This table presents the maximum lasting d-shell moment and band gap of 8 crystals that contain nitrogen. The values were computed with PBEsol+DMFT using w2dynamics 1.1.5 on the bands of Quantum ESPRESSO 7.5. All calculations start from geometries that had been relaxed with r2SCAN+D3(BJ). The DMFT results are for the paramagnetic state at 600 K. The column for mean atomic mass follows from the formula of each crystal and does not depend on the calculations.

| crystal | mean atomic mass (u) | max. lasting moment of a d shell (μB) | band gap (eV) |
|---|---|---|---|
| VS6N2 (R3) | 30 | 0.15 | 0.0 |
| NiH12C12N2Cl4 (P-1) | 12 | 1.52 | 1.3 |
| PdH12C12N2Cl4 (P-1) | 14 | 0.02 | 1.6 |
| CuH12C4I2N20 (P4nc) | 17 | 0.73 | 2.0 |
| CuH12C4N20Cl2 (P4nc) | 12 | 0.75 | 2.0 |
| CuH12C4Br2N20 (P4nc) | 14 | 0.74 | 2.3 |
| CuH12C4N20F2 (P4nc) | 11 | 0.77 | 2.7 |
| FeSn2C6N6 (P-3) | 30 | 0.03 | 3.7 |

As a rule, those crystals whose maximum lasting d-shell moment is larger have a mean atomic mass that is lower. Not every pair follows the trend. VS6N2, whose maximum lasting d-shell moment is larger than that of PdH12C12N2Cl4 (0.15 μB versus 0.02 μB), has a mean atomic mass of 30 u, which is higher than the 14 u found for PdH12C12N2Cl4.